In this section we compare 18 crystals that contain zinc. With PBEsol in the unnamed plane-wave code, we calculate their minimum optical phonon frequency, maximum zone-centre phonon frequency without LO shift and minimum direct gap, which the table lists.

```
crystal             min. optical phonon at Γ (cm⁻¹)  max. phonon at Γ, no LO shift (cm⁻¹)  minimum direct gap (eV)
ZnCdHgTe3 (Imm2)                                 26                                172.79                    0.220
Zn2CdTe3 (I-4m2)                                 40                                184.15                    0.946
Zn2CdHgTe4 (R3m)                                 21                                184.44                    0.219
Zn2CdTe3 (P6_3mc)                                21                                196.38                    0.845
ZnCdSe2 (Pmn2_1)                                 34                                213.09                    0.745
MgZnCd2Te4 (Amm2)                                29                                256.59                    0.964
Zn2CdTe2S (Cm)                                   42                                294.61                    0.679
Zn3CdS4 (Pmm2)                                   57                                331.76                    1.673
Zn3HgS4 (Pm)                                     32                                339.58                    1.090
ZnAg2SnS4 (Pmn2_1)                               31                                344.02                    0.252
CaMg2ZnCd2S6 (Cm)                                42                                364.21                    2.071
HfZnCu2S4 (I-42m)                                60                                367.94                    1.233
MgZn3S4 (P3m1)                                   51                                389.01                    2.217
Zn2GeO3 (P6_3mc)                                −46                                497.58                    0.992
Li2ZnSiSe2S2 (C2)                                82                                507.90                    2.308
ZnAlInO4 (Imma)                                  98                                645.88                    2.133
ZnGa2SiN4 (I-42m)                               181                                800.46                    2.503
Zn2PN3 (Cmc2_1)                                 127                                971.99                    3.347
```

At 181 cm⁻¹, the minimum optical phonon frequency of ZnGa2SiN4 is the highest minimum optical phonon frequency in the table. The lowest minimum optical phonon frequency belongs to Zn2GeO3, with −46 cm⁻¹. The minimum direct gap and the minimum optical phonon frequency mostly rise together: a larger minimum direct gap usually comes with a higher minimum optical phonon frequency. Zn2GeO3 does not follow this trend. Its minimum direct gap is larger than that of Zn2CdTe2S (0.992 eV against 0.679 eV), but its minimum optical phonon frequency is lower (−46 cm⁻¹ against 42 cm⁻¹).

A minus sign in front of a phonon frequency in this table marks an imaginary frequency, and this means the structure is not stable in this form.